**Results for crystals of space group Ima2: lattice parameter c, density of states near the Fermi level and lattice parameter b**

For this sheet I ran PBEsol calculations in the unnamed plane-wave code on 13 crystals of space group Ima2. The table gives the resulting lattice parameter c, density of states near the Fermi level and lattice parameter b.

\begin{tabular}{lrrr}
\hline
crystal & c (Å) & DOS within 0.2 eV of the Fermi level (states/eV per atom) & b (Å) \\
\hline
ZrTaSi & 6.33 & 0.545 & 6.33 \\
HfNbSi & 6.29 & 0.581 & 6.31 \\
HfTaSi & 6.29 & 0.528 & 6.30 \\
HfMoSi & 6.10 & 0.559 & 6.22 \\
HfWSi & 6.11 & 0.512 & 6.21 \\
TaWSi & 6.02 & 0.723 & 6.02 \\
NbCoMo & 5.98 & 1.088 & 5.97 \\
TiCoMo & 5.87 & 1.033 & 5.84 \\
CoPtB & 5.23 & 0.856 & 5.31 \\
CoPdB & 5.15 & 0.945 & 5.25 \\
FeNiB & 4.95 & 0.783 & 4.99 \\
FeCoB & 4.97 & 0.725 & 4.98 \\
CoNiB & 4.92 & 1.051 & 4.92 \\
\hline
\end{tabular}

In most cases, the crystal with the higher density of states near the Fermi level has the smaller lattice parameter c. Not every pair follows this. For NbCoMo the density of states near the Fermi level is 1.088 states/eV per atom and for FeNiB it is 0.783 states/eV per atom, so NbCoMo has the higher density of states near the Fermi level, yet the lattice parameter c of NbCoMo, 5.98 Å, is larger than that of FeNiB, 4.95 Å.

The same happens for TiCoMo and FeCoB. Of the two, TiCoMo has the higher density of states near the Fermi level (1.033 states/eV per atom, compared with 0.725 states/eV per atom for FeCoB), and still its lattice parameter c, 5.87 Å, is larger than the 4.97 Å I get for FeCoB. The 6 crystals that contain silicon have a mean density of states near the Fermi level of 0.575 states/eV per atom. For the others the mean is 0.926 states/eV per atom. The density of states near the Fermi level ranges from 0.512 states/eV per atom for HfWSi up to 1.088 states/eV per atom for NbCoMo. In the series CoNiB 1.051 states/eV per atom, CoPdB 0.945 states/eV per atom, CoPtB 0.856 states/eV per atom, one element moves down its group and the density of states near the Fermi level decreases every time.